Effective electron mass and band gap of crystals of space group Pmm2 that contain oxygen

The table lists 10 crystals of space group Pmm2 that contain oxygen. For each, it gives the effective electron mass and band gap. All values were calculated with r2SCAN in VASP 6.6.1. These calculations used fixed structures. They had been relaxed earlier with PBE.

| crystal | electron mass (mₑ) | band gap (eV) |
|---|---|---|
| NaLaZr2O6 | 0.95 | 4.0 |
| KHf2BiO6 | 1.24 | 3.6 |
| KScHf2O6 | 2.50 | 3.3 |
| BaZr2SnO6 | 0.79 | 3.3 |
| ScTaPb2O6 | 0.35 | 2.9 |
| Ba3HfTi2O9 | 0.89 | 2.6 |
| LaTaPb2O6 | 0.41 | 2.2 |
| ZrTiGe2O6 | 0.44 | 1.9 |
| NbPb2BiO6 | 0.57 | 1.8 |
| SrSn2PbO6 | 0.25 | 1.7 |

The top value of the band gap belongs to NaLaZr2O6: 4.0 eV. The bottom value belongs to SrSn2PbO6: 1.7 eV. The band gap and the effective electron mass tend to rise together. A larger band gap usually comes with a larger effective electron mass. Some crystals may not follow. Not every pair fits. ScTaPb2O6 has the larger band gap, 2.9 eV compared with 1.8 eV for NbPb2BiO6. Its effective electron mass, 0.35 mₑ, is smaller than the 0.57 mₑ of NbPb2BiO6. Split the table into two groups. The 4 crystals that contain lead have a mean band gap of 2.1 eV. The rest average 3.1 eV.